## Calculated density of states near the Fermi level and mean nearest-neighbour distance for crystals of space group Imm2

Calculated values only: density of states near the Fermi level and mean nearest-neighbour distance of 19 crystals of space group Imm2, obtained with VASP at the PBEsol level. Mean atomic masses come from the formulas, not from the calculations.

```
crystal      mean atomic mass (u)  DOS within 0.2 eV of the Fermi level (states/eV per atom)  mean nearest-neighbour distance (Å)
TaAg2W                        145                                                       0.96                                2.672
ScHfW2Mo2                     131                                                       0.69                                2.802
TiNiPt                        101                                                       0.69                                2.612
Hf2GeC                        110                                                       0.68                                2.318
KLaAs                          84                                                       0.64                                3.090
Al2CoPt2                      101                                                       0.64                                2.473
La2GaNi2As                     90                                                       0.63                                2.628
TaNbCrN3                       61                                                       0.56                                2.101
BiAs3Te4Se2                   110                                                       0.56                                2.874
Fe2CoCuB4                      35                                                       0.51                                1.938
InAu2Sb3                      146                                                       0.46                                2.688
Ti2WCN2                        53                                                       0.40                                2.098
ZrHf2Ti2N5                     61                                                       0.35                                2.167
Zr3SiO4                        46                                                       0.32                                2.218
AlGaSb3As                      89                                                       0.25                                2.675
SrAl2Ga2                       56                                                       0.23                                2.726
GeSn2C7                        39                                                       0.14                                1.759
In2BSb3                       101                                                       0.08                                2.469
Si5C                           25                                                       0.08                                2.058
```

Of all entries, KLaAs has the largest mean nearest-neighbour distance (3.090 Å) and GeSn2C7 the smallest (1.759 Å). Sorting by mean atomic mass puts the crystals roughly, but not strictly, in order of rising mean nearest-neighbour distance. Compare Hf2GeC with SrAl2Ga2. The mean atomic mass of Hf2GeC is 110 u, that of SrAl2Ga2 56 u, and yet the mean nearest-neighbour distance of Hf2GeC (2.318 Å) is smaller than that of SrAl2Ga2 (2.726 Å). A further exception: TaAg2W has the higher mean atomic mass (145 u against 84 u for KLaAs), but its mean nearest-neighbour distance (2.672 Å) is smaller than the 3.090 Å of KLaAs.